Table of volumes per atom, crystals that contain manganese

Calculation setup: MEAM, code LAMMPS. The table gives volumes per atom for 15 crystals that contain manganese. Unlike the other columns, mean atomic mass follows from the formula and was not calculated.

| crystal | structure | volume per atom (Å³) | mean atomic mass (u) |
|---|---|---|---|
| MnCo3 | Pmm2 | 11.192 | 57.93 |
| MnCo2Ni | Pmma | 11.216 | 57.87 |
| MnFe2Co4Ni5 | Pmm2 | 11.234 | 57.99 |
| MnFeNi6 | P4/mmm | 11.265 | 57.87 |
| MnCoNi2 | F-43m | 11.282 | 57.81 |
| MnNi3 | P4/mmm | 11.300 | 57.75 |
| MnCo | C2/m | 11.468 | 56.94 |
| Mn2Fe3Ni7 | Fmmm | 11.470 | 57.36 |
| MnFeCoNi | P4mm | 11.496 | 57.10 |
| MnFe2Co2 | C2/m | 11.531 | 56.90 |
| MnFe3Ni4 | I4/mmm | 11.549 | 57.16 |
| MnFe2Co | P2/m | 11.629 | 56.39 |
| Mn2Fe2CoNi | P4mm | 11.693 | 56.53 |
| MnNi | P4/mmm | 11.695 | 56.82 |
| MnFe6Co | I4/mmm | 11.722 | 56.12 |

Mean atomic mass and volume per atom run against each other here: a higher mean atomic mass mostly comes with a smaller volume per atom. MnFe3Ni4 goes against this: its mean atomic mass is higher than that of MnCo (57.16 u against 56.94 u), yet its volume per atom is larger (11.549 Å³ against 11.468 Å³). Another case of this kind concerns MnNi and MnFe2Co. Of the two, MnNi has the higher mean atomic mass, 56.82 u as opposed to 56.39 u, whereas its volume per atom is larger: 11.695 Å³ against 11.629 Å³ for MnFe2Co. Volume per atom ranges from 11.192 Å³ for MnCo3 to 11.722 Å³ for MnFe6Co.